Calculations with PBEsol, run in GPAW, supply the distance to the site's neighbours, change in volume per atom and substitution energy of the 10 phosphorus-doped crystals in the table.

| crystal | crystal structure | defect | mean distance to neighbours (Å) | change in volume (%) | substitution energy (eV) |
|---|---|---|---|---|---|
| ZrTiAs2 | P-6m2 | P-doped, cell of 32 atoms | 2.69 | −0.52 | −0.34 |
| Hf6C5 | C2/m | P-doped, cell of 33 atoms | 2.44 | 2.41 | 0.49 |
| Ge3C | P-4m2 | P-doped, cell of 32 atoms | 2.38 | 3.63 | −1.31 |
| Si7Sn | P3m1 | P-doped, cell of 32 atoms | 2.37 | −0.45 | 0.13 |
| SiGe | R-3m | P-doped, −1% biaxial strain in the (0001) plane, cell of 28 atoms | 2.36 | −0.20 | 0.21 |
| Si5Ge3 | Pmm2 | P-doped, +1.5% biaxial strain in the (001) plane, cell of 32 atoms | 2.36 | −1.10 | 0.27 |
| Ta2C | CdI2 type | P-doped, cell of 27 atoms | 2.34 | 2.66 | 1.73 |
| ZnS | R3m | P-doped, −1% biaxial strain in the (111) plane, cell of 32 atoms | 2.28 | 0.12 | 2.42 |
| Mn2B | I4/mcm | P-doped, cell of 24 atoms | 2.21 | 2.85 | 0.57 |
| SiC | wurtzite | P-doped, −0.75% biaxial strain in the (0001) plane, cell of 36 atoms | 1.82 | −0.18 | 2.18 |

On the whole, the distance to the site's neighbours falls as the substitution energy rises: where the substitution energy is higher, the distance to the site's neighbours is mostly smaller. P-doped Hf6C5 and P-doped Si7Sn run against this trend: P-doped Hf6C5 has the higher substitution energy (0.49 eV against 0.13 eV), yet its distance to the site's neighbours is larger, 2.44 Å against 2.37 Å. P-doped ZrTiAs2 has the largest distance to the site's neighbours in the table, 2.69 Å, and P-doped SiC the smallest, 1.82 Å.